Crystals of space group Fm-3m: calculated Fermi velocity and density of states near the Fermi level

The table lists the Fermi velocity and density of states near the Fermi level of 14 crystals of space group Fm-3m, calculated at the PBE level with Elk 10.4.9. The crystal structures entering these calculations had been optimized with PBEsol.

```
crystal,mean Fermi velocity (×10⁵ m/s),DOS within 0.2 eV of the Fermi level (states/eV per atom)
Li3Zn,7.465,0.45
Li3Mg,7.361,0.53
NbFe3,3.407,0.49
TaNi3,2.602,1.11
Li3Pt,6.463,0.31
Li3Pb,8.451,0.31
TaW3,7.767,0.39
Li3Hg,7.886,0.41
Ta3Nb,5.688,1.36
NbW3,7.843,0.41
TaNb3,5.402,1.42
AlW3,4.706,0.82
Li3Ag,7.529,0.37
W3Mo,5.255,0.51
```

In general, the Fermi velocity is lower where the density of states near the Fermi level is higher, although the relation is not strict. A counterexample is given by Li3Hg and Li3Pt. With a density of states near the Fermi level of 0.41 states/eV per atom, Li3Hg exceeds Li3Pt (0.31 states/eV per atom) in this respect, but its Fermi velocity, 7.886 ×10⁵ m/s, is higher than the 6.463 ×10⁵ m/s found for Li3Pt. The 4 crystals that contain tantalum have a mean density of states near the Fermi level of 1.07 states/eV per atom, compared with 0.46 states/eV per atom for the remaining entries.